# Calculated maximum gap near the Fermi level and maximum shift of a host atom for point defects in crystals that contain oxygen

This table holds maximum gap near the Fermi level and maximum shift of a host atom for 6 point defects in crystals that contain oxygen, each obtained from PBE calculations run in GPAW 26.7.0.

```
crystal    crystal structure                                      defect  max. gap near the Fermi level (eV)  max. shift of a host atom (Å)
Si2GeO6                   C2         Si-on-Ge antisite, cell of 36 atoms                                4.57                          0.171
NaScO2                  R-3m                Na vacancy, cell of 27 atoms                                4.23                          0.067
SiGeN2O                   Cm  O vacancy (next to 2 Ge), cell of 29 atoms                                2.83                          0.297
KNa2AuO2                Pnnm                 O vacancy, cell of 23 atoms                                1.52                          0.360
Ba2ZrSnO6             P4/mmm           Ba interstitial, cell of 31 atoms                                1.30                          0.620
SnO2                P4_2/mnm            H interstitial, cell of 25 atoms                                0.90                          0.333
```

- Of all entries, the Si-on-Ge antisite in Si2GeO6 reaches the largest maximum gap near the Fermi level (4.57 eV), while the H interstitial in SnO2 has the smallest (0.90 eV).
- Where the maximum shift of a host atom is larger, the maximum gap near the Fermi level is usually smaller.
- The Si-on-Ge antisite in Si2GeO6 and the Na vacancy in NaScO2 go against this: the Si-on-Ge antisite in Si2GeO6 has the larger maximum shift of a host atom (0.171 Å against 0.067 Å), yet its maximum gap near the Fermi level is larger, 4.57 eV against 4.23 eV.